**Crystals of three elements: degree of spin polarisation near the Fermi level, density of states near the Fermi level and maximum atomic spin moment**

None of the values below were measured. The degree of spin polarisation near the Fermi level, density of states near the Fermi level and maximum atomic spin moment of these 8 crystals of three elements were calculated with revPBE in GPAW. Structural relaxation was done beforehand, with PBEsol.

| crystal | degree of spin polarisation (%) | DOS within 0.2 eV of the Fermi level (states/eV per atom) | max. spin moment of an atom (μB) |
|---|---|---|---|
| Ta2CrC3 (Immm) | 12 | 0.32 | 2.038 |
| Co2SiGe (Pmn2_1) | 25 | 0.51 | 0.314 |
| NaMnP (P4/nmm) | 34 | 0.50 | 1.407 |
| Fe3NiPt (P4mm) | 44 | 0.80 | 2.842 |
| GaCo3Cu4 (P3m1) | 45 | 0.58 | 1.614 |
| AlCoO3 (cubic perovskite) | 63 | 0.67 | 0.605 |
| Fe4Si3Sn (R3) | 71 | 0.83 | 1.405 |
| Fe4Si3Pb (R3) | 77 | 0.82 | 1.534 |

Where the degree of spin polarisation near the Fermi level is higher, the density of states near the Fermi level is mostly higher too. NaMnP and Co2SiGe go against this tendency. NaMnP has the higher degree of spin polarisation near the Fermi level (34 % against 25 %), yet its density of states near the Fermi level is lower than that of Co2SiGe: 0.50 states/eV per atom compared with 0.51 states/eV per atom. Split the table in two. The 3 crystals that contain iron average 0.82 states/eV per atom in density of states near the Fermi level, the remainder 0.52 states/eV per atom.